Crystals that contain chromium: Debye temperature, effective hole mass and bulk modulus

7 crystals that contain chromium listed. Their Debye temperature, effective hole mass and bulk modulus were calculated with PBEsol, run in the unnamed code.

\begin{tabular}{lrrr}
\hline
crystal & elastic Debye temperature (K) & hole mass (mₑ) & bulk modulus (GPa) \\
\hline
Na3CrBr6 (P-31c) & 148 & 6.27 & 17.1 \\
Rb3Cr2Cl9 (P6\_3/mmc) & 163 & 3.99 & 12.7 \\
CrSbO3 (R3c) & 448 & 2.73 & 99.2 \\
Li2CrO4 (Cmcm) & 459 & 1.93 & 54.9 \\
CaCr2O4 (I4\_1/amd) & 472 & 2.45 & 121.6 \\
ZnCr2O4 (I4\_1/amd) & 532 & 2.31 & 195.6 \\
CrSi2 (P6\_422) & 826 & 1.05 & 211.2 \\
\hline
\end{tabular}

Where the bulk modulus is higher, the Debye temperature is mostly higher as well. Na3CrBr6 is an exception with respect to Rb3Cr2Cl9. Its bulk modulus is higher (17.1 GPa against 12.7 GPa), but its Debye temperature is lower (148 K against 163 K). Largest value of bulk modulus is for CrSi2 (211.2 GPa). Smallest is for Rb3Cr2Cl9 (12.7 GPa).